Here we have 6 films with (10-10) faces that contain fluorine. For each one, the surface energy and mean nearest-neighbour distance were calculated with PET-MAD-S 1.6 in UPET.

```
crystal	crystal structure	film	surface energy (J/m²)	mean nearest-neighbour distance (Å)
Li2HfF6(10-10)	P-31m	4.3 Å	0.40	1.93
Li2SnF6(10-10)	P-31m	8.7 Å	0.38	1.94
ThNa2F6(10-10)	P-62m	20.7 Å	0.36	2.25
SrCa2F6(10-10)	P-3m1	13.6 Å	0.85	2.30
K2GeF6(10-10)	P-3m1	4.9 Å	0.30	2.01
LiAgF2(10-10)	R-3m	5.1 Å	0.46	1.91
```

In the table, SrCa2F6(10-10) has the highest surface energy. That value is 0.85 J/m². At the other end sits K2GeF6(10-10), with 0.30 J/m². The surface energy and the mean nearest-neighbour distance do not track each other here. Knowing one tells you little about the other.